Results for crystals that contain nitrogen: elastic constant C13, Young's modulus, elastic constant C12 and elastic constant C33

Below are the elastic constant C13, Young's modulus, elastic constant C12 and elastic constant C33 of 6 crystals that contain nitrogen. All values were calculated at the MACE-MPA-0 level with MACE 0.3.16.

| crystal | C13 (GPa) | Young's modulus (GPa) | C12 (GPa) | C33 (GPa) |
|---|---|---|---|---|
| Ta2Mo2CN (I-4m2) | 201.1 | 200.2 | 172 | 194 |
| Ti2NbCN2 (P-3m1) | 199.9 | 433.0 | 170 | 465 |
| Ti2NbVN4 (R3m) | 199.6 | 320.0 | 154 | 355 |
| Sc3Al2N5 (I4/mmm) | 132.8 | 347.7 | 51 | 403 |
| Zr3HfCr2N6 (P-3m1) | 129.7 | 275.2 | 85 | 437 |
| In3SbN2 (I-4m2) | 61.5 | 27.5 | 55 | 76 |

Of the crystals listed, Ti2NbCN2 has the highest Young's modulus, at 433.0 GPa, while In3SbN2 has the lowest, at 27.5 GPa. There is a general tendency for the Young's modulus to be higher in crystals whose elastic constant C33 is higher, with some departures. Compare Zr3HfCr2N6 with Ti2NbVN4. The elastic constant C33 is 437 GPa for Zr3HfCr2N6 and 355 GPa for Ti2NbVN4, so it is higher for Zr3HfCr2N6, yet the Young's modulus of Zr3HfCr2N6, 275.2 GPa, is lower than the 320.0 GPa of Ti2NbVN4.

Whether each of these crystals can be synthesised is not something these calculations reveal, and some of them exist only on paper.